Here we turn to 17 films with (11-20) faces. Their mean nearest-neighbour distance and density of states near the Fermi level, as calculated with PBEsol in GPAW 26.7.0, are listed in the table that follows.

```
crystal          crystal structure                    film  mean nearest-neighbour distance (Å)  DOS within 0.2 eV of the Fermi level (states/eV per atom)
TiS(11-20)                 WC type                  11.3 Å                                2.423                                                       0.83
AlNiCu(11-20)                 P3m1                   4.0 Å                                2.405                                                       0.99
CaSiGe(11-20)                  R3m                  11.7 Å                                2.608                                                       0.25
Fe2TeSe(11-20)               P-6m2                   5.8 Å                                2.382                                                       0.97
Si5Pb(11-20)                  P3m1                   4.0 Å                                2.461                                                       0.54
BaSi2(11-20)                 P-3m1                   8.1 Å                                2.733                                                       0.39
TaMoC2(11-20)                P-6m2                   8.9 Å                                2.109                                                       0.56
TiAl3Cu(11-20)                P3m1                   4.2 Å                                2.557                                                       0.78
SiGe2C(11-20)                 P3m1                   8.8 Å                                2.076                                                       0.11
GeSnSb2(11-20)                 R3m                   4.8 Å                                2.807                                                       0.36
Ba2Ag2CS(11-20)              P-6m2                   8.5 Å                                2.490                                                       0.56
AgRu(11-20)                WC type                   8.1 Å                                2.532                                                       1.03
TaNb2B6(11-20)                   –  9 Å, Ta at the surface                                1.980                                                       0.29
CdCuS2(11-20)                 P3m1                   3.8 Å                                2.223                                                       0.56
MgBi(11-20)                WC type                   3.6 Å                                2.913                                                       0.41
AlCuAg(11-20)                 P3m1                   4.2 Å                                2.535                                                       0.54
SiGeC(11-20)                  P3m1                   5.0 Å                                1.962                                                       0.46
```

The density of states near the Fermi level is highest for AgRu(11-20), where it reaches 1.03 states/eV per atom, and lowest for SiGe2C(11-20), where it comes to 0.11 states/eV per atom. The mean nearest-neighbour distance does not appear to follow the density of states near the Fermi level in any clear way across this table. If we separate out the 4 crystals that contain germanium, their mean density of states near the Fermi level comes to 0.29 states/eV per atom, compared with 0.65 states/eV per atom for the others.